Calculated work function and density of states near the Fermi level of sheets that contain sulfur

Calculated values of work function and density of states near the Fermi level are given for 10 sheets that contain sulfur. All calculations were carried out in VASP 6.6.1 at the rev-vdW-DF2 level. These calculations start from structures relaxed with a different method, PBE+D3(BJ).

| crystal | form | work function (eV) | DOS within 0.2 eV of the Fermi level (states/eV per atom) |
|---|---|---|---|
| TaS2 | 4 layers | 5.310 | 0.5 |
| ScNbS4 | single layer | 6.245 | 0.1 |
| NbVSnS6 | 2 layers | 6.025 | 0.4 |
| ReMoS4 | 2 layers | 4.644 | 0.5 |
| TaMoS4 | single layer | 6.132 | 0.5 |
| NbWS4 | single layer | 6.073 | 0.5 |
| NbS2 | 3 layers | 6.319 | 0.8 |
| VS2 | single layer | 6.128 | 0.5 |
| TaNbPdS6 | 2 layers | 5.707 | 0.2 |
| Cr2MoS6 | single layer | 5.668 | 0.6 |

No tendency linking the work function to the density of states near the Fermi level could be identified from these data. The 5 crystals that contain niobium have a mean work function of 6.074 eV, against 5.576 eV for the rest. A comparison of TaNbPdS6 and Cr2MoS6 shows that a similar work function (5.707 eV, 5.668 eV) does not imply a similar density of states near the Fermi level (0.2 states/eV per atom, 0.6 states/eV per atom). The work functions range from 4.644 eV for ReMoS4 to 6.319 eV for NbS2.